The table lists maximum atomic spin moment and gap between filled and empty levels for 11 point defects in crystals that contain oxygen. All values were calculated at the PBE+U level with SIESTA 5.4.2. The calculations use structures previously relaxed with PBEsol.

| crystal | crystal structure | defect | max. spin moment of an atom (μB) | gap between filled and empty levels (eV) |
|---|---|---|---|---|
| Mg2Zn3O5 | R3m | 16.7% Mn | 4.641 | 0.00 |
| MnCr2O4 | spinel | Mn vacancy (site 2 of 2), cell of 27 atoms | 4.497 | 0.00 |
| CrHO2 | Cm | H interstitial, cell of 33 atoms | 3.569 | 1.24 |
| Ta3VO10 | P-4 | Ta vacancy (4-fold site), cell of 27 atoms | 1.172 | 0.19 |
| TiO2 | I4_1/amd | 10% V, +0.75% biaxial strain in the (001) plane | 0.925 | 1.74 |
| MgZnCdO3 | P3m1 | Cu-doped, cell of 24 atoms | 0.669 | 1.02 |
| BaTiO3 | P4mm | H interstitial, cell of 41 atoms | 0.392 | 0.44 |
| Ba2SrTi3O9 | Amm2 | O vacancy (site 1 of 6), cell of 29 atoms | 0.328 | 0.00 |
| ZrHfTi2O8 | Pm | Sb-doped, cell of 24 atoms | 0.321 | 0.46 |
| Li2WO4 | spinel | V-doped, cell of 28 atoms | 0.214 | 0.00 |
| CuPb2H4Cl2O4 | P4mm | Pb vacancy, cell of 25 atoms | 0.000 | 0.43 |

Among the crystals listed, maximum atomic spin moment is largest for Mg2Zn3O5 with 16.7% Mn and smallest for the Pb vacancy in CuPb2H4Cl2O4, with 4.641 μB and 0.000 μB respectively. In this table, maximum atomic spin moment does not follow gap between filled and empty levels in any clear way.